# Computed transverse speed of sound and minimum optical phonon frequency for crystals of space group P2/m

The table below lists the transverse speed of sound and minimum optical phonon frequency of 11 crystals of space group P2/m. All values were calculated with PET-MAD-S 1.6 in UPET 0.3.1.

| crystal | transverse speed of sound (km/s) | min. optical phonon at Γ (cm⁻¹) |
|---|---|---|
| TiNbRu2O8 | 3.73 | -119.76 |
| NbVMo2O8 | 4.39 | 71.01 |
| AlW7 | 2.65 | 81.44 |
| HfTiNb2N4 | 3.59 | -234.20 |
| TaVRe2 | 2.09 | 99.01 |
| Ru3WO8 | 3.31 | -36.87 |
| Ta2NbWSe8 | 2.67 | 48.49 |
| YAl2InN4 | 4.62 | 128.88 |
| LuYF6 | 2.71 | -48.17 |
| RuOsAs4 | 3.55 | 130.71 |
| CuAu3Bi4 | 1.23 | 28.65 |

No clear relation between the transverse speed of sound and the minimum optical phonon frequency was evident in this table. For HfTiNb2N4 and RuOsAs4, the transverse speed of sound nearly coincided (3.59 km/s against 3.55 km/s), but the minimum optical phonon frequency did not (-234.20 cm⁻¹ against 130.71 cm⁻¹). A mean transverse speed of sound of 3.81 km/s was found for the 3 crystals that contain oxygen, and one of 2.89 km/s for the rest. The transverse speed of sound ranged from 1.23 km/s for CuAu3Bi4 to 4.62 km/s for YAl2InN4. Where a frequency in the table appeared as a negative number, it stood for an imaginary frequency, and the structure was therefore not stable in that form. Whether all of these crystals could be prepared was not shown by the calculations, and several existed only in theory.